# Minimum direct gaps of crystals of space group I4/mcm

The table lists the minimum direct gaps of 11 crystals of space group I4/mcm, calculated with HSE06@PBE in GPAW. The geometries come from an earlier relaxation with PBEsol. The mean atomic mass requires no calculation beyond the formula.

```json
[
  {"crystal": "SrTe2", "minimum direct gap (eV)": 1.98, "mean atomic mass (u)": 114.27},
  {"crystal": "SrTaNO2", "minimum direct gap (eV)": 2.25, "mean atomic mass (u)": 62.91},
  {"crystal": "CsPbBr3", "minimum direct gap (eV)": 2.27, "mean atomic mass (u)": 115.96},
  {"crystal": "NaInSe2", "minimum direct gap (eV)": 2.32, "mean atomic mass (u)": 73.94},
  {"crystal": "SrSnO3", "minimum direct gap (eV)": 3.47, "mean atomic mass (u)": 50.87},
  {"crystal": "KAuF4", "minimum direct gap (eV)": 4.59, "mean atomic mass (u)": 52.01},
  {"crystal": "K3ZnH5", "minimum direct gap (eV)": 4.85, "mean atomic mass (u)": 20.86},
  {"crystal": "Cs3ZnCl5", "minimum direct gap (eV)": 5.86, "mean atomic mass (u)": 71.26},
  {"crystal": "NaHF2", "minimum direct gap (eV)": 9.22, "mean atomic mass (u)": 15.50},
  {"crystal": "KHF2", "minimum direct gap (eV)": 9.42, "mean atomic mass (u)": 19.53},
  {"crystal": "LiHF2", "minimum direct gap (eV)": 10.35, "mean atomic mass (u)": 11.49}
]
```

A larger minimum direct gap generally goes with a lower mean atomic mass. An exception: Cs3ZnCl5, with a larger minimum direct gap than SrSnO3 (5.86 eV against 3.47 eV), has a mean atomic mass of 71.26 u, which is higher than the 50.87 u of SrSnO3.

For the 4 crystals that contain hydrogen, the minimum direct gap averages 8.46 eV, compared with 3.25 eV for all others. The minimum direct gap is almost equal for SrTaNO2 and CsPbBr3, at 2.25 eV and 2.27 eV. Their mean atomic mass differs clearly: 62.91 u against 115.96 u.